We calculated the lattice parameter a and density of states near the Fermi level of 16 crystals of the CsCl type with optB88-vdW, using CP2K 2026.2, and collect the results here.

| crystal | a (Å) | DOS within 0.2 eV of the Fermi level (states/eV per atom) |
|---|---|---|
| HfRu | 3.24 | 0.247 |
| CdAg | 3.41 | 0.256 |
| AlPt | 3.09 | 0.342 |
| InAu | 3.52 | 0.391 |
| NbRu | 3.17 | 1.609 |
| GaRh | 3.05 | 0.423 |
| ZrZn | 3.35 | 0.330 |
| ZnPt | 3.09 | 0.470 |
| TiPd | 3.17 | 1.576 |
| ZnNi | 2.89 | 0.597 |
| ScPt | 3.29 | 0.636 |
| TiRu | 3.08 | 0.269 |
| OsSi | 2.96 | 0.157 |
| MgPd | 3.20 | 0.424 |
| AlRu | 3.00 | 0.814 |
| ScAu | 3.39 | 0.759 |

Knowing the lattice parameter a of a crystal here tells you little about its density of states near the Fermi level. In this table, NbRu has the highest density of states near the Fermi level, at 1.609 states/eV per atom, and OsSi the lowest, at 0.157 states/eV per atom.